**Volume per atom, maximum atomic spin moment and density of crystals that contain praseodymium**

Each row is one of 10 crystals that contain praseodymium, with its calculated volume per atom, maximum atomic spin moment and density. The method was PBE, and the program was VASP 6.6.1.

\begin{tabular}{lrrrr}
\hline
crystal & structure & volume per atom (Å³) & max. spin moment of an atom (μB) & density (g/cm³) \\
\hline
Na2PrTe2F & Cmmm & 31.805 & 2.0 & 4.012 \\
PrP & rock salt & 25.122 & 1.9 & 5.681 \\
CePrH6 & P4/mmm & 9.896 & 2.0 & 6.021 \\
PrMgCd2 & Heusler & 25.162 & 2.1 & 6.435 \\
Pr2TiAlO6 & R-3 & 11.517 & 2.1 & 6.527 \\
PrAlO3 & R-3c & 10.833 & 1.9 & 6.618 \\
Pr2CuO4 & I4/mmm & 13.429 & 1.7 & 7.231 \\
PrInPdO4 & I4mm & 13.320 & 1.7 & 7.589 \\
LiPrTl2 & R-3m & 26.490 & 2.2 & 8.723 \\
PrRh3C2 & P6/mmm & 13.025 & 2.0 & 10.064 \\
\hline
\end{tabular}

Volume per atom and maximum atomic spin moment show no clear relation in this table. Of the crystals, 4 contain oxygen. Their mean volume per atom is 12.275 Å³, against 21.917 Å³ for the others. No crystal in the table exceeds Na2PrTe2F in volume per atom, at 31.805 Å³. None falls below CePrH6, at 9.896 Å³.